## Crystals that contain sulfur: band gaps

Below are band gaps of 10 crystals that contain sulfur. None of the values is measured. They were computed in PySCF with LDA. Structure relaxation used a different method: r2SCAN. Mean atomic mass is derived from the formula. It is not an output of the calculations.

| crystal | band gap (eV) | mean atomic mass (u) |
|---|---|---|
| Ag2S (P4_32_12) | 0.00 | 82.6 |
| BaTiS3 (cubic perovskite) | 0.00 | 56.3 |
| Ag3Bi2SbS6 (P-3m1) | 0.00 | 88.0 |
| GeS (rock salt) | 0.00 | 52.3 |
| Pb2SeS (P4/nmm) | 0.24 | 131.4 |
| CdCu2GeS4 (Pmn2_1) | 0.31 | 55.0 |
| AgGaS2 (I-42d) | 0.79 | 60.4 |
| Zn4Se3S (P-43m) | 1.16 | 66.3 |
| IrSbS (P2_13) | 1.43 | 115.3 |
| SiS2 (P3_221) | 2.34 | 30.7 |

The mean atomic mass and the band gap show no clear relation in this table.